Gap between filled and empty levels, defect formation energy and outward shift of the neighbours of point defects in crystals that contain tungsten

Calculations with PBE+D3(BJ) in VASP were carried out for 15 point defects in crystals that contain tungsten, and the resulting gap between filled and empty levels, defect formation energy and outward shift of the neighbours are collected in the table.

```json
[
  {"crystal": "W2Mo2Se5S3", "crystal structure": "P3m1", "defect": "S vacancy (site 3 of 3), cell of 35 atoms", "gap between filled and empty levels (eV)": 0.03, "defect formation energy (eV)": 3.477, "mean outward shift of neighbours (Å)": 0.01},
  {"crystal": "W3MoSe6S2", "crystal structure": "P3m1", "defect": "S-on-W antisite (site 2 of 3), cell of 36 atoms", "gap between filled and empty levels (eV)": 0.00, "defect formation energy (eV)": 4.802, "mean outward shift of neighbours (Å)": 0.06},
  {"crystal": "WSeS", "crystal structure": "P-3m1", "defect": "W vacancy (next to 6 S), cell of 35 atoms", "gap between filled and empty levels (eV)": 0.00, "defect formation energy (eV)": 5.824, "mean outward shift of neighbours (Å)": 0.02},
  {"crystal": "W3MoSe2S6", "crystal structure": "Cm", "defect": "S-on-Se antisite (next to 3 W), cell of 36 atoms", "gap between filled and empty levels (eV)": 0.83, "defect formation energy (eV)": -0.596, "mean outward shift of neighbours (Å)": -0.01},
  {"crystal": "W2Se3S", "crystal structure": "C2/m", "defect": "Se vacancy (site 3 of 3), cell of 23 atoms", "gap between filled and empty levels (eV)": 0.42, "defect formation energy (eV)": 3.013, "mean outward shift of neighbours (Å)": -0.07},
  {"crystal": "WMo3Se3S5", "crystal structure": "P3m1", "defect": "Se vacancy (site 2 of 3), cell of 35 atoms", "gap between filled and empty levels (eV)": 0.31, "defect formation energy (eV)": 2.757, "mean outward shift of neighbours (Å)": -0.03},
  {"crystal": "WMoSe2S2", "crystal structure": "P-6m2", "defect": "Se vacancy, cell of 23 atoms", "gap between filled and empty levels (eV)": 0.35, "defect formation energy (eV)": 2.850, "mean outward shift of neighbours (Å)": -0.05},
  {"crystal": "WMoS4", "crystal structure": "P-6m2", "defect": "W vacancy, +2% biaxial strain in the (0001) plane, cell of 23 atoms", "gap between filled and empty levels (eV)": 0.00, "defect formation energy (eV)": 6.333, "mean outward shift of neighbours (Å)": 0.03},
  {"crystal": "W3MoSe4S4", "crystal structure": "Pm", "defect": "Se vacancy (site 1 of 4), cell of 23 atoms", "gap between filled and empty levels (eV)": 0.10, "defect formation energy (eV)": 2.929, "mean outward shift of neighbours (Å)": -0.05},
  {"crystal": "W2Mo2SeS7", "crystal structure": "Pm", "defect": "S vacancy (site 3 of 7), cell of 23 atoms", "gap between filled and empty levels (eV)": 0.09, "defect formation energy (eV)": 3.425, "mean outward shift of neighbours (Å)": -0.03},
  {"crystal": "WMo3Se8", "crystal structure": "Pmm2", "defect": "Se vacancy (site 4 of 4), cell of 23 atoms", "gap between filled and empty levels (eV)": 0.48, "defect formation energy (eV)": 3.209, "mean outward shift of neighbours (Å)": -0.07},
  {"crystal": "WMoSe4", "crystal structure": "P-6m2", "defect": "Mo vacancy, −1.6% biaxial strain in the (0001) plane, cell of 23 atoms", "gap between filled and empty levels (eV)": 0.00, "defect formation energy (eV)": 5.152, "mean outward shift of neighbours (Å)": -0.08},
  {"crystal": "W4Se3S5", "crystal structure": "Cm", "defect": "Se-on-S antisite (site 5 of 5), cell of 24 atoms", "gap between filled and empty levels (eV)": 0.84, "defect formation energy (eV)": 0.648, "mean outward shift of neighbours (Å)": 0.02},
  {"crystal": "W4SeS7", "crystal structure": "Pm", "defect": "Se-on-S antisite (site 5 of 7), cell of 24 atoms", "gap between filled and empty levels (eV)": 0.84, "defect formation energy (eV)": 0.646, "mean outward shift of neighbours (Å)": 0.02},
  {"crystal": "WMoTe2S2", "crystal structure": "P3m1", "defect": "Te vacancy (next to 3 W), cell of 23 atoms", "gap between filled and empty levels (eV)": 0.21, "defect formation energy (eV)": 2.287, "mean outward shift of neighbours (Å)": -0.10}
]
```

- Defect formation energy and gap between filled and empty levels run roughly against each other: the crystals with a higher defect formation energy mostly have a smaller gap between filled and empty levels.
- An exception is found for the Se vacancy in WMo3Se8 and the Te vacancy in WMoTe2S2: the Se vacancy in WMo3Se8 has the higher defect formation energy of the two (3.209 eV against 2.287 eV), yet its gap between filled and empty levels is larger (0.48 eV against 0.21 eV).
- Averaged over the 11 crystals that contain molybdenum, the gap between filled and empty levels comes to 0.22 eV, while the other crystals give a mean of 0.53 eV.